Below are the shear modulus, lattice parameter b and lattice parameter a of 9 crystals of space group Pmmm that contain chlorine. They were calculated with UPET, using PET-MAD-S 1.6.

| crystal | shear modulus (GPa) | b (Å) | a (Å) |
|---|---|---|---|
| CsPbICl2 | 5 | 5.578 | 4.573 |
| CsSnI2Cl | 8 | 5.473 | 4.600 |
| KPbIBrCl | 8 | 5.902 | 5.584 |
| RbPbIBrCl | 8 | 5.926 | 5.600 |
| Cs2Pb2Br3Cl3 | 9 | 5.959 | 5.658 |
| Y2PICl2 | 29 | 5.550 | 5.565 |
| Sn2NClF4 | 31 | 4.743 | 4.007 |
| Y2PCl2F | 33 | 5.539 | 4.934 |
| Sc2PBr2Cl | 39 | 5.372 | 5.153 |

The calculated lattice parameter a was largest for Cs2Pb2Br3Cl3 (5.658 Å) and smallest for Sn2NClF4 (4.007 Å). A larger lattice parameter b generally went together with a larger lattice parameter a. CsPbICl2 was an exception when compared with Sc2PBr2Cl. Its lattice parameter b was larger, 5.578 Å against 5.372 Å, and yet its lattice parameter a was smaller, 4.573 Å against 5.153 Å.

Whether each of these crystals can actually be made was not shown by the calculations. Some of them exist only on paper.